The table below lists 12 point defects in crystals that contain nitrogen together with their maximum atomic spin moment and maximum gap near the Fermi level, all of which were calculated with revTPSS in VASP. It should be kept in mind that the geometries come from a prior relaxation with PBE.

| crystal | crystal structure | defect | max. spin moment of an atom (μB) | max. gap near the Fermi level (eV) |
|---|---|---|---|---|
| Si4SN4O | Cm | Si vacancy (4-fold site), cell of 29 atoms | 0.554 | 3.6 |
| Si5GeN8 | I-4 | B-doped, cell of 28 atoms | 0.072 | 3.5 |
| Si3N4 | P6_3/m | Si vacancy, cell of 27 atoms | 0.690 | 3.2 |
| Al3InN4 | P-43m | Cd-doped, cell of 32 atoms | 0.117 | 2.0 |
| Mg2SiGeN4 | Pc | N vacancy (site 3 of 4), cell of 31 atoms | 0.145 | 1.7 |
| Al2GaInN4 | Cm | 25% Mg | 0.267 | 1.4 |
| TaNbAl2N4O2 | P1 | 25% C | 0.330 | 1.1 |
| Al2GaN3 | P6_3mc | Al vacancy (site 2 of 2), cell of 47 atoms | 0.468 | 1.0 |
| Zr3Ge3N8 | R3 | N vacancy (next to 1 Ge and 2 Zr), cell of 27 atoms | 0.223 | 1.0 |
| Al2InN3 | Cm | Al vacancy (site 2 of 4), cell of 35 atoms | 0.457 | 0.7 |
| AlGaIn2N4 | P3m1 | Ga vacancy, cell of 31 atoms | 0.495 | 0.3 |
| LiZnN | half-Heusler | N interstitial, cell of 49 atoms | 0.333 | 0.3 |

No clear trend emerges when the maximum atomic spin moment is set against the maximum gap near the Fermi level for the crystals listed here. Averaged over the 4 crystals that contain silicon, the maximum gap near the Fermi level comes to 3.0 eV. The remaining crystals give a mean of 1.0 eV.